Calculated maximum shift of a host atom, defect formation energy and outward shift of the neighbours for oxygen vacancies

This table records the calculated maximum shift of a host atom, defect formation energy and outward shift of the neighbours for 11 oxygen vacancies. All calculations were done with MACE-MPA-0 in MACE.

| crystal | crystal structure | defect | max. shift of a host atom (Å) | defect formation energy (eV) | mean outward shift of neighbours (Å) |
|---|---|---|---|---|---|
| RbLaAu4O8 | I-4 | O vacancy (site 2 of 2), cell of 27 atoms | 0.45 | 1.873 | -0.20 |
| GeO2 | P4_32_12 | O vacancy, cell of 23 atoms | 0.42 | 3.576 | -0.29 |
| K2TaNbO6 | P4/mmm | O vacancy (next to 2 Ta), cell of 39 atoms | 0.13 | 4.984 | 0.11 |
| AlGaO3 | C2/m | O vacancy (next to 3 Al and 1 Ga), cell of 29 atoms | 0.38 | 5.901 | 0.01 |
| La2SeO2 | P-3m1 | O vacancy, cell of 29 atoms | 0.17 | 6.322 | 0.16 |
| SiSn3O8 | R-3 | O vacancy (next to 3 Sn), cell of 23 atoms | 0.36 | 3.244 | -0.04 |
| Ba3Zr2O7 | I4/mmm | O vacancy (site 2 of 3), cell of 23 atoms | 0.06 | 5.950 | 0.06 |
| HfZn2SnO6 | R3 | O vacancy (3-fold site), cell of 39 atoms | 0.88 | 4.697 | -0.17 |
| ZrHf3O8 | Pmm2 | O vacancy (site 6 of 6), cell of 23 atoms | 0.16 | 5.918 | 0.09 |
| ZrNbO4 | P-4m2 | O vacancy (next to 2 Nb), cell of 23 atoms | 0.36 | 4.781 | -0.36 |
| Ba2ZrSnO6 | I4/m | O vacancy (site 2 of 2), cell of 29 atoms | 0.36 | 4.543 | 0.02 |

In this set, the outward shift of the neighbours was largest for the O vacancy in La2SeO2, with 0.16 Å, and smallest for the O vacancy in ZrNbO4, with -0.36 Å. Crystals with a larger maximum shift of a host atom mostly had a smaller outward shift of the neighbours. Against this tendency, the O vacancy in La2SeO2 had a larger maximum shift of a host atom than the O vacancy in Ba3Zr2O7 (0.17 Å against 0.06 Å) but an outward shift of the neighbours that was larger (0.16 Å against 0.06 Å). All defects were treated as neutral. Their energies were taken relative to the pure elements, with which the atoms were exchanged.